The workflow computed band gap and effective hole mass for 7 crystals of four elements. It used TASK as the method and GPAW as the program. The results are collected in the following table. Structure relaxation was done in a separate step with HSE06.

```
crystal	structure	band gap (eV)	hole mass (mₑ)
AlGaTeS2	P4_3	3.33	1.9
ZnCdPbSe3	P3m1	2.16	0.7
KMg4As2P	P4/mmm	2.18	0.7
CaMgPb2P4	I-4	1.32	0.5
ZnSnPbSe3	P3m1	1.51	0.6
ZnBePbSe3	P3m1	1.03	0.5
AlGaCu2Se4	I-4	1.53	0.5
```

In this table, a larger band gap tends to go with a larger effective hole mass. The tendency has exceptions. Compare AlGaCu2Se4 with ZnSnPbSe3. The band gap is 1.53 eV for AlGaCu2Se4 and 1.51 eV for ZnSnPbSe3, so it is larger for AlGaCu2Se4. The effective hole mass is 0.5 mₑ for AlGaCu2Se4 and 0.6 mₑ for ZnSnPbSe3, which is smaller for AlGaCu2Se4.